We calculated the formation energy, volume per atom and density of 13 crystals of space group P3m1. The method was PET-OMat-S, and the program was UPET 0.3.1. The results are in the table. We did not calculate the mean atomic mass. We read it off the chemical formula.

| crystal | formation energy (eV/atom) | volume per atom (Å³) | density (g/cm³) | mean atomic mass (u) |
|---|---|---|---|---|
| Hg3TeS2 | -0.1038 | 30.173 | 7.3 | 132.2 |
| MgCdS2 | -1.0320 | 24.613 | 3.4 | 50.2 |
| AuBiTe2 | -0.0147 | 37.861 | 7.2 | 165.3 |
| TiNb | 0.1495 | 18.072 | 6.5 | 70.4 |
| B4AsN3 | -0.3688 | 7.570 | 4.4 | 20.0 |
| BaAlSiH | -0.4326 | 21.289 | 3.8 | 48.4 |
| VSiSnC | 0.7466 | 17.835 | 4.9 | 52.4 |
| TiSi4C5 | -0.1782 | 11.058 | 3.3 | 22.0 |
| AlGa2As3 | -0.3819 | 23.716 | 4.6 | 65.2 |
| ZnCd3Te2Se2 | -0.5341 | 31.379 | 5.4 | 102.0 |
| FePdPt | -0.1341 | 14.486 | 13.7 | 119.1 |
| ZnCdHg2S4 | -0.4005 | 25.025 | 5.9 | 88.4 |
| Al8P3N5 | -0.8685 | 13.813 | 2.8 | 23.7 |

The volume per atom ranged from 7.570 Å³ for B4AsN3 to 37.861 Å³ for AuBiTe2. Volume per atom and mean atomic mass tended to rise together. A larger volume per atom usually came with a higher mean atomic mass.

The tendency failed for MgCdS2 and FePdPt. MgCdS2 had a larger volume per atom (24.613 Å³ against 14.486 Å³). But its mean atomic mass of 50.2 u was lower than the 119.1 u of FePdPt. The 3 crystals that contain tellurium had a mean volume per atom of 33.138 Å³. The others averaged 17.748 Å³. A calculation of this kind says nothing on whether a crystal can be made. Some of these are known only on paper.